Computed elastic constant C33, shear modulus, elastic constant C11 and mean nearest-neighbour distance in crystals of two elements

Calculations with vdW-DF-C09 in SIESTA give the elastic constant C33, shear modulus, elastic constant C11 and mean nearest-neighbour distance of the 14 crystals of two elements listed here.

| crystal | structure | C33 (GPa) | shear modulus (GPa) | C11 (GPa) | mean nearest-neighbour distance (Å) |
|---|---|---|---|---|---|
| AlP | wurtzite | 171 | 42.62 | 145.16 | 2.38 |
| AgAu | P4/mmm | 166 | 35.13 | 210.07 | 2.87 |
| BP | wurtzite | 448 | 156.67 | 395.98 | 1.97 |
| ZnCl2 | R-3m | 39 | 18.59 | 88.12 | 2.46 |
| HgCl2 | R-3m | 33 | 9.88 | 53.24 | 2.69 |
| CdCl2 | R-3m | 29 | 12.03 | 57.40 | 2.64 |
| AlN | P-6m2 | 67 | 34.82 | 349.77 | 1.83 |
| RuW | WC type | 629 | 130.93 | 508.08 | 2.73 |
| Al2Ru | I4/mmm | 288 | 125.56 | 293.71 | 2.60 |
| PdPb2 | I4/mmm | 68 | 12.87 | 92.69 | 2.97 |
| CaCl2 | R-3m | 19 | 11.22 | 50.96 | 2.74 |
| HfS2 | CdI2 type | 53 | 32.79 | 153.09 | 2.54 |
| In2Te5 | I4/m | 54 | 13.70 | 56.11 | 2.89 |
| MnCl2 | R-3m | 35 | 14.62 | 70.06 | 2.52 |

Of the crystals in the table, RuW has the highest elastic constant C33 at 629 GPa, and CaCl2 has the lowest, at 19 GPa. The shear modulus generally follows the elastic constant C33. A higher elastic constant C33 usually comes with a higher shear modulus, though not in every case.

PdPb2 and ZnCl2 go against this tendency. The elastic constant C33 of PdPb2 is higher (68 GPa against 39 GPa), while its shear modulus is lower: 12.87 GPa against 18.59 GPa. Grouping the table shows a mean elastic constant C33 of 31 GPa among the 5 crystals that contain chlorine and of 216 GPa among the remainder.